For 8 crystals that contain niobium we give the elastic constant C44 and shear modulus. All values were computed with r2SCAN using the unnamed plane-wave code.

```
crystal,C44 (GPa),shear modulus (GPa)
NbAu3Se4 (P-43m),14,17.3
TiNbB (P3m1),46,69.7
Ta2Nb3 (R-3m),58,51.3
Nb2W2C3 (I4/mmm),135,167.3
HfNbV2N4 (P-6m2),149,185.6
TaNb2P3 (P-6m2),191,124.1
Hf2TaNbC4 (P4/mmm),197,216.5
TaNbN2 (P-6m2),240,244.2
```

The shear modulus and the elastic constant C44 tend to rise together. TiNbB and Ta2Nb3 go against this: TiNbB has the higher shear modulus (69.7 GPa against 51.3 GPa), yet its elastic constant C44 is lower (46 GPa against 58 GPa). The highest elastic constant C44 belongs to TaNbN2 (240 GPa) and the lowest to NbAu3Se4 (14 GPa).